This table gives volume per atom, density of states near the Fermi level, Fermi velocity and formation energy for 6 crystals of space group C2/m. None of these values are measured. They come from PBE calculations carried out in GPAW.

```
crystal  volume per atom (Å³)  DOS within 0.2 eV of the Fermi level (states/eV per atom)  mean Fermi velocity (×10⁵ m/s)  formation energy (eV/atom)
CoRh                    12.77                                                        1.6                           2.590                       0.070
Co3Pd                   12.22                                                        1.0                           2.973                       0.074
CoPt                    13.54                                                        1.0                           3.192                      −0.049
FeAu3                   16.93                                                        0.7                           3.881                       0.123
MgZn                    18.25                                                        0.3                          11.051                      −0.057
GaIn                    23.59                                                        0.4                          13.528                       0.045
```

The volume per atom and the Fermi velocity tend to go together in this table: a larger volume per atom usually comes with a higher Fermi velocity. The trend does not hold for CoRh and Co3Pd. The volume per atom is 12.77 Å³ for CoRh and 12.22 Å³ for Co3Pd, while the Fermi velocity is 2.590 ×10⁵ m/s and 2.973 ×10⁵ m/s respectively, so the Fermi velocity of CoRh is lower. Averaged over the 3 crystals that contain cobalt, the volume per atom is 12.84 Å³. For the remaining crystals the mean is 19.59 Å³.